Band gap, lattice parameter c and density of crystals of space group I4_1/a that contain oxygen

We ran LDA in SIESTA on 7 crystals of space group I4_1/a that contain oxygen. What came out is the band gap, lattice parameter c and density you see in the table. Everything is calculated except the mean atomic mass. That one you read off the formula.

| crystal | band gap (eV) | c (Å) | density (g/cm³) | mean atomic mass (u) |
|---|---|---|---|---|
| SrWO4 | 4.250 | 11.6535 | 6.68 | 55.9 |
| CaSeO4 | 2.755 | 11.3047 | 4.29 | 30.5 |
| CaMoO4 | 3.154 | 11.0450 | 4.56 | 33.3 |
| GeSnO4 | 1.023 | 10.6145 | 6.87 | 42.6 |
| ZrTiO4 | 3.124 | 10.3103 | 5.41 | 33.8 |
| ZrHfO4 | 4.124 | 10.2108 | 8.62 | 55.6 |
| NiCu2O4 | 0.000 | 9.8440 | 6.56 | 35.7 |

For the density, the two ends are ZrHfO4 at 8.62 g/cm³ and CaSeO4 at 4.29 g/cm³. Now compare the mean atomic mass with the density. A higher mean atomic mass mostly comes with a higher density. The trend isn't perfect. Compare SrWO4 with GeSnO4. Mean atomic mass: 55.9 u and 42.6 u. Density: 6.68 g/cm³ and 6.87 g/cm³. So SrWO4 has the higher mean atomic mass, but its density is lower. Compare SrWO4 and ZrHfO4. The mean atomic mass is almost the same, 55.9 u and 55.6 u. The density isn't: 6.68 g/cm³ against 8.62 g/cm³.